Table of layer spacing and energy above the bulk for sheets that contain tungsten

The layer spacing and energy above the bulk shown for these 10 sheets that contain tungsten come from PET-OMat-S+D3(BJ) calculations run in UPET.

```
crystal        form  layer spacing (Å)  energy above the bulk (J/m²)
WMoTeS3    2 layers               6.49                         0.555
WSe2       3 layers               6.45                         0.580
W2MoSe3S3  2 layers               6.35                         0.537
WMo2Se3S3  2 layers               6.28                         0.542
W3MoSe2S6  2 layers               6.22                         0.544
WS2        4 layers               6.15                         0.549
W2MoS6     2 layers               6.14                         0.517
WMoS4      3 layers               6.13                         0.530
WS3        3 layers               5.48                         0.392
WMoO4      2 layers               5.06                         0.409
```

The highest energy above the bulk is found for WSe2 and the lowest for WS3, with 0.580 J/m² and 0.392 J/m². The energy above the bulk and the layer spacing mostly rise together across the table. WS2 has a higher energy above the bulk than W2MoSe3S3 (0.549 J/m² against 0.537 J/m²). Its layer spacing, at 6.15 Å, is nevertheless smaller than the 6.35 Å of W2MoSe3S3. The 4 crystals that contain selenium have a mean energy above the bulk of 0.551 J/m². The others average 0.492 J/m².